Computed minimum direct gap and effective electron mass of crystals of 5 elements

The minimum direct gap and effective electron mass in the following table are calculated values. They were obtained with LDA in CP2K 2026.2 for 10 crystals of 5 elements. Keep in mind that the mean atomic mass is given by the formula. It is not an output of the calculations.

| crystal | structure | mean atomic mass (u) | minimum direct gap (eV) | electron mass (mₑ) |
|---|---|---|---|---|
| YAl2Ga2InSb6 | Cm | 93.97 | 0.36 | 0.069 |
| MgAlGa3CdSe8 | R3m | 71.76 | 0.55 | 0.069 |
| Al4Ga2As4PN | C222 | 49.34 | 0.39 | 0.089 |
| Mg2ZnCdSeS3 | Cm | 50.19 | 1.82 | 0.171 |
| YMgGaSnN4 | Pm | 44.71 | 1.04 | 0.189 |
| YAl2Ga2InP6 | Cm | 48.58 | 1.19 | 0.213 |
| MgScGaSnN4 | Pm | 39.22 | 1.44 | 0.238 |
| KCdCO3F | P-6m2 | 32.93 | 1.84 | 0.405 |
| ScInSiGeO7 | P1 | 33.86 | 3.35 | 0.455 |
| ScTiInSiO7 | P1 | 31.61 | 3.43 | 0.894 |

The largest minimum direct gap in the table belongs to ScTiInSiO7 and the smallest minimum direct gap to YAl2Ga2InSb6. The effective electron mass and the minimum direct gap tend to move together in this table, although not every pair of crystals follows the pattern. YAl2Ga2InP6 and Mg2ZnCdSeS3 go against this tendency. The effective electron mass is 0.213 mₑ for YAl2Ga2InP6 and 0.171 mₑ for Mg2ZnCdSeS3, so it is larger for YAl2Ga2InP6, but the minimum direct gap of YAl2Ga2InP6 is smaller: 1.19 eV compared with 1.82 eV.